For 8 crystals that contain molybdenum, we calculated the minimum direct gaps. The calculations used HSE06@PBE and were carried out in GPAW. The crystal structures were relaxed beforehand with r2SCAN. Unlike the other columns, the mean atomic mass is not a calculated value. It is read off the formula.

```
crystal     structure  mean atomic mass (u)  minimum direct gap (eV)
BaMoSe4        I4_1/a                  91.5                    1.482
SrMoS4         I4_1/a                  52.0                    1.838
NaMoO3F        P2_1/m                  31.0                    5.118
SrMoO4         I4_1/a                  41.3                    5.573
Li2MoGeO6         R-3                  27.8                    4.366
W3MoO12          Pmm2                  52.5                    1.999
W3MoO12        P4/mmm                  52.5                    1.852
HfAlGaMoO8         Cm                  41.6                    3.802
```

There is a clear tendency here. The mean atomic mass is usually lower when the minimum direct gap is larger. SrMoO4 and Li2MoGeO6 break the pattern. The minimum direct gap of SrMoO4, 5.573 eV, is larger than the 4.366 eV of Li2MoGeO6. Even so, its mean atomic mass is higher: 41.3 u against 27.8 u. SrMoO4 has the largest minimum direct gap in the table. The smallest belongs to BaMoSe4.